Below are 9 crystals that contain zinc with their density and volume per atom. The values come from calculations with PBE, run in VASP. The mean atomic mass comes from the formula, not from the calculations.

```
crystal       structure  density (g/cm³)  mean atomic mass (u)  volume per atom (Å³)
Mg2Zn2TeS3         P3m1            3.497                 50.39                  23.9
MgZn2CdO4          Amm2            4.905                 41.43                  14.0
Li3Zn3Cu2          P4mm            5.156                 43.01                  13.8
ZnCdSn2Sb4         Aem2            5.423                112.78                  34.5
Zn2Cd3Hg3Se8       Cmm2            6.196                106.35                  28.5
ZnSn2Te3          P-3m1            6.381                114.27                  29.7
ZnHgO2             P3m1            8.241                 74.49                  15.0
LiZnPt2          P4/mmm           13.984                115.62                  13.7
ZnAu4              R-3m           16.325                170.65                  17.4
```

The mean atomic mass and the volume per atom show no clear relation in this table.